# Calculated density of states near the Fermi level and work function of films with (110) faces

The table below holds the density of states near the Fermi level and work function for 8 films with (110) faces. All values are computed with vdW-DF-C09 in SIESTA. Before these calculations, the crystal structures were relaxed with PBEsol.

```
crystal        crystal structure    film  DOS within 0.2 eV of the Fermi level (states/eV per atom)  work function (eV)
Mn2NiPd(110)              P4/mmm   6.1 Å                                                      0.628                 4.5
NiPt(110)                 P4/mmm  11.4 Å                                                      1.567                 5.2
GaCoAgAu(110)               P4mm   4.1 Å                                                      0.964                 4.6
MoSiGe(110)                 I4mm   9.2 Å                                                      0.538                 4.2
TaC(110)               rock salt   9.4 Å                                                      0.354                 3.9
CoPtSiGe(110)               P4mm   7.0 Å                                                      0.650                 4.9
Pd(110)                      fcc  16.4 Å                                                      2.192                 4.9
Zn2NiCu(110)                Pmmm   6.3 Å                                                      0.455                 4.5
```

I see a tendency for crystals with a higher density of states near the Fermi level to have a larger work function too, with some exceptions. Compare GaCoAgAu(110) with CoPtSiGe(110). With 0.964 states/eV per atom against 0.650 states/eV per atom, GaCoAgAu(110) has a higher density of states near the Fermi level, yet its work function of 4.6 eV is smaller than the 4.9 eV of CoPtSiGe(110).